We calculated the band gap and formation energy of 14 crystals of space group Pm that contain lead with PBEsol. The calculations used GPAW. The table gives the results. The mean atomic mass is not a calculated result. It follows from the formula.

| crystal | band gap (eV) | formation energy (eV/atom) | mean atomic mass (u) |
|---|---|---|---|
| BaSr2PbHF7 | 3.788 | -3.11 | 54.48 |
| ZrTi2Pb3O9 | 1.998 | -2.42 | 63.50 |
| Cs4Pb4BrCl11 | 3.058 | -1.55 | 91.51 |
| BaPbC2S2N2Cl2 | 2.739 | -0.69 | 53.16 |
| GeSnPb2Se2S2 | 0.000 | -0.44 | 103.48 |
| Ti5NiSiPbB | 0.000 | -0.44 | 60.46 |
| Zn2Pb2Te3S | 0.311 | -0.34 | 120.00 |
| Mg2In2HgPb | 0.000 | -0.09 | 114.34 |
| Ge12SnPb3 | 0.000 | 0.13 | 100.74 |
| Si5Ge5Pb2 | 0.000 | 0.20 | 76.50 |
| Si5SnPbC5 | 0.000 | 0.23 | 43.87 |
| Si2Ge3Pb2C | 0.000 | 0.42 | 87.56 |
| SiGePbC | 0.000 | 0.58 | 79.98 |
| Si2Pb9C5 | 0.000 | 0.79 | 123.81 |

Crystals with a larger band gap tend to have a lower formation energy. Zn2Pb2Te3S and GeSnPb2Se2S2 go against this trend. The band gap of Zn2Pb2Te3S is larger (0.311 eV against 0.000 eV). Yet its formation energy is higher: -0.34 eV/atom against -0.44 eV/atom. The 6 crystals that contain silicon have a mean formation energy of 0.30 eV/atom. The others have a mean of -1.06 eV/atom. For formation energy, Si2Pb9C5 stands at the top with 0.79 eV/atom. BaSr2PbHF7 stands at the bottom with -3.11 eV/atom.